## Calculated outward shift of the neighbours, defect formation energy and maximum shift of a host atom of point defects in crystals that contain silicon

In SevenNet 0.13.0, with SevenNet-0+D3(BJ), the outward shift of the neighbours, defect formation energy and maximum shift of a host atom were calculated for 10 point defects in crystals that contain silicon, and the table reports the results.

| crystal | crystal structure | defect | mean outward shift of neighbours (Å) | defect formation energy (eV) | max. shift of a host atom (Å) |
|---|---|---|---|---|---|
| TiSiO4 | Cmmm | Ti-on-Si antisite, cell of 24 atoms | 0.1 | -0.525 | 0.15 |
| Si5GeN8 | I-4 | Ge-on-Si antisite (site 1 of 2), cell of 28 atoms | 0.1 | 2.435 | 0.10 |
| CaCdSi2O6 | C2/c | Cd vacancy, cell of 39 atoms | 0.1 | 4.921 | 0.47 |
| Si2GeSn3N8 | Imm2 | N vacancy (next to 1 Ge, 1 Si and 2 Sn), cell of 27 atoms | 0.0 | 0.962 | 0.31 |
| CrSiTe3 | – | Cr-on-Si antisite, sheet, cell of 30 atoms | -0.1 | 0.816 | 0.49 |
| SiGeO4 | P2_1/c | Si-on-Ge antisite, cell of 36 atoms | -0.1 | -2.958 | 0.09 |
| Si2GeN4 | P2_1/m | Si-on-Ge antisite, cell of 28 atoms | -0.1 | -2.424 | 0.08 |
| Si3GeO8 | C2 | O vacancy (site 4 of 4), cell of 23 atoms | -0.3 | 5.290 | 0.94 |
| SnSiO4 | P2 | Sn vacancy (site 1 of 2), cell of 35 atoms | -0.4 | 8.086 | 0.96 |
| SiSn7 | P-43m | Sn vacancy (next to 1 Si and 3 Sn), cell of 31 atoms | -0.5 | 0.902 | 0.51 |

Among these crystals, the Sn vacancy in SnSiO4 has the largest maximum shift of a host atom, at 0.96 Å, while the Si-on-Ge antisite in Si2GeN4 has the smallest, at 0.08 Å. In general, a larger maximum shift of a host atom goes with a higher defect formation energy in this table. The tendency does not hold for the Cr-on-Si antisite in CrSiTe3 and the Ge-on-Si antisite in Si5GeN8. Of the two, the Cr-on-Si antisite in CrSiTe3 has the larger maximum shift of a host atom (0.49 Å against 0.10 Å), while its defect formation energy is lower: 0.816 eV against 2.435 eV. The 3 crystals that contain nitrogen have a mean maximum shift of a host atom of 0.16 Å, the others one of 0.52 Å.

Here every defect is neutral, and atoms are exchanged with the pure elements when the energies are computed.